# Calculation of energy above the bulk, mean nearest-neighbour distance and layer spacing for sheets that contain selenium

Below, 7 sheets that contain selenium are listed together with their energy above the bulk, mean nearest-neighbour distance and layer spacing, which were obtained from PBE+D3(BJ) calculations in VASP 6.6.1.

```
crystal        form  energy above the bulk (J/m²)  mean nearest-neighbour distance (Å)  layer spacing (Å)
GaInTeSe   4 layers                          0.34                                2.643             8.1919
PtTeSe     5 layers                          0.93                                2.607             4.9389
Hf2TiSe6   2 layers                          0.48                                2.606             6.0396
TaWSe4     3 layers                          0.63                                2.553             6.3305
Ga4Te2SeS  2 layers                          0.31                                2.474             8.1329
Mo3SeS5    2 layers                          0.55                                2.412             6.0912
Mg2SiSe6S  2 layers                          0.36                                2.329             6.5982
```

Crystals with a larger layer spacing tend to have a lower energy above the bulk. Against the trend, a larger layer spacing is found for TaWSe4 than for Hf2TiSe6 (6.3305 Å and 6.0396 Å), whereas the energy above the bulk of TaWSe4 is higher: 0.63 J/m², compared with 0.48 J/m². Among the crystals, 3 contain sulfur. Their mean energy above the bulk is 0.41 J/m², against 0.59 J/m² for the remainder.